**Computed volume per atom, transverse speed of sound, shear modulus and longitudinal speed of sound for crystals of space group P-6m2**

Below are 11 crystals of space group P-6m2 with their volume per atom, transverse speed of sound, shear modulus and longitudinal speed of sound. The values come from calculations with r2SCAN, run in the unnamed plane-wave code.

\begin{tabular}{lrrrr}
\hline
crystal & volume per atom (Å³) & transverse speed of sound (km/s) & shear modulus (GPa) & longitudinal speed of sound (km/s) \\
\hline
NbMoSiC & 13.33 & 4.005 & 114.40 & 7.3 \\
HfMo3N4 & 10.41 & 3.740 & 145.64 & 7.1 \\
HfNb2WN4 & 10.73 & 3.947 & 182.12 & 7.0 \\
Mo2BAs & 13.52 & 3.963 & 133.83 & 6.9 \\
TiCo6W & 11.16 & 3.640 & 144.21 & 6.5 \\
TaNbP2 & 15.90 & 3.791 & 125.51 & 6.5 \\
NbCo6W & 11.42 & 3.556 & 144.89 & 6.5 \\
ZrHf3N4 & 11.72 & 3.751 & 170.06 & 6.4 \\
HfWN2 & 10.95 & 3.759 & 209.03 & 6.3 \\
CuRu3 & 13.22 & 3.333 & 127.94 & 6.2 \\
WP2 & 16.53 & 3.266 & 87.81 & 5.8 \\
\hline
\end{tabular}

WP2 has the largest volume per atom in the table, 16.53 Å³. HfMo3N4 has the smallest volume per atom, 10.41 Å³. Crystals with a higher shear modulus mostly have a smaller volume per atom. One exception is ZrHf3N4 against TiCo6W. ZrHf3N4 has the higher shear modulus (170.06 GPa against 144.21 GPa), but its volume per atom is larger: 11.72 Å³ against 11.16 Å³. The mean volume per atom is 10.95 Å³ for the 4 crystals that contain nitrogen and 13.58 Å³ for the rest.